## Point defects in crystals that contain zirconium and their calculated maximum shift of a host atom, outward shift of the neighbours and defect formation energy

The table below gives maximum shift of a host atom, outward shift of the neighbours and defect formation energy for 10 point defects in crystals that contain zirconium. All values were obtained from SevenNet-l3i5+D3(BJ) calculations carried out in SevenNet.

| crystal | crystal structure | defect | max. shift of a host atom (Å) | mean outward shift of neighbours (Å) | defect formation energy (eV) |
|---|---|---|---|---|---|
| Zr2Hf2Se7S | Pm | Hf vacancy (next to 1 S and 5 Se), cell of 23 atoms | 0.9 | 0.08 | 6.391 |
| ZrHfSe3S | P3m1 | Se-on-S antisite, cell of 24 atoms | 0.0 | 0.03 | 0.498 |
| ZrSiO4 | Imm2 | O vacancy (site 2 of 4), cell of 35 atoms | 0.3 | -0.33 | 5.342 |
| ZrHf3O8 | I-42m | Zr-on-Hf antisite (site 1 of 2), cell of 24 atoms | 0.0 | 0.03 | 0.609 |
| ZrHfO4 | P-4m2 | Hf vacancy, cell of 23 atoms | 0.2 | 0.09 | 16.747 |
| ZrHfSi2O8 | I-4m2 | O vacancy (site 1 of 2), cell of 35 atoms | 0.3 | -0.25 | 5.628 |
| Mg2ZrO4 | Imma | Zr vacancy, cell of 27 atoms | 0.3 | 0.21 | 15.050 |
| ZrSeS | P3m1 | S-on-Se antisite, cell of 27 atoms | 0.0 | -0.03 | -0.420 |
| ZrTiN2O | Cc | Ti-on-Zr antisite, cell of 30 atoms | 0.2 | -0.09 | 0.710 |
| Zr2SiGeO8 | I-4 | Zr vacancy (site 1 of 2), cell of 23 atoms | 0.5 | 0.19 | 16.605 |

As a rule, though not without exceptions, the crystals with the larger maximum shifts of a host atom also show the higher defect formation energies. Compared with the Hf vacancy in ZrHfO4, the Hf vacancy in Zr2Hf2Se7S has a larger maximum shift of a host atom (0.9 Å versus 0.2 Å) but a defect formation energy that is lower (6.391 eV versus 16.747 eV), contrary to the general tendency. Of all entries, the Hf vacancy in ZrHfO4 shows the highest defect formation energy and the S-on-Se antisite in ZrSeS the lowest, at 16.747 eV and -0.420 eV respectively. Averaged over the 3 crystals that contain sulfur, the defect formation energy is 2.156 eV. For the remaining crystals, the average is 8.670 eV.